Below are the distance to the site's neighbours and change in volume per atom of 6 point defects in crystals that contain nitrogen. All values were calculated with vdW-DF3-opt1, using Quantum ESPRESSO.

| crystal | crystal structure | defect | mean distance to neighbours (Å) | change in volume (%) |
|---|---|---|---|---|
| YN | rock salt | Se-doped, cell of 54 atoms | 2.64 | 2.0 |
| Al4Ga2P3N3 | P3m1 | In-doped, cell of 48 atoms | 2.43 | 1.0 |
| NbN | NiAs type | Se-doped, cell of 36 atoms | 2.41 | 3.8 |
| Ge3N4 | P6_3/m | 16.7% Ag | 2.07 | 0.4 |
| InN | wurtzite | Ru-doped, cell of 48 atoms | 1.96 | -0.4 |
| CaPdBN | P4/nmm | C-doped, cell of 32 atoms | 1.43 | 0.7 |

A larger distance to the site's neighbours generally goes with a larger change in volume per atom. Compare Se-doped YN with Se-doped NbN: the distance to the site's neighbours is 2.64 Å and 2.41 Å, so Se-doped YN has the larger distance to the site's neighbours. The change in volume per atom of Se-doped YN (2.0 %) is nevertheless smaller than that of Se-doped NbN (3.8 %). In the table, Se-doped YN has the largest distance to the site's neighbours, at 2.64 Å, and C-doped CaPdBN has the smallest distance to the site's neighbours, at 1.43 Å.